Gap between filled and empty levels, change in volume per atom, distance to the site's neighbours and maximum atomic spin moment of point defects in crystals that contain tin

The table lists 6 point defects in crystals that contain tin. For each, it gives the gap between filled and empty levels, change in volume per atom, distance to the site's neighbours and maximum atomic spin moment. All values were calculated with r2SCAN+D3(BJ) in the unnamed plane-wave code.

| crystal | crystal structure | defect | gap between filled and empty levels (eV) | change in volume (%) | mean distance to neighbours (Å) | max. spin moment of an atom (μB) |
|---|---|---|---|---|---|---|
| SnO2 | rutile | 3.12% As | 0.50 | 3.50 | 2.41 | 0.47 |
| SnSeS | P3m1 | N-doped, cell of 36 atoms | 0.49 | −1.13 | 2.25 | 0.74 |
| MgSnO2 | Cm | F-doped, cell of 32 atoms | 0.37 | 1.82 | 2.32 | 0.03 |
| SnF4 | I4/mmm | Ga-doped, cell of 25 atoms | 0.00 | −1.34 | 1.90 | 0.25 |
| SnS2 | R-3m | Rh-doped, cell of 36 atoms | 0.00 | −2.65 | 2.39 | 0.18 |
| Mg2SiSnO6 | R3 | Al-doped, cell of 40 atoms | 0.00 | 1.28 | 1.92 | 0.06 |

A larger change in volume per atom mostly goes with a larger gap between filled and empty levels. The link is not strict. An exception is F-doped MgSnO2 compared with N-doped SnSeS. Its change in volume per atom is larger: 1.82 % versus −1.13 %. Its gap between filled and empty levels is smaller: 0.37 eV versus 0.49 eV.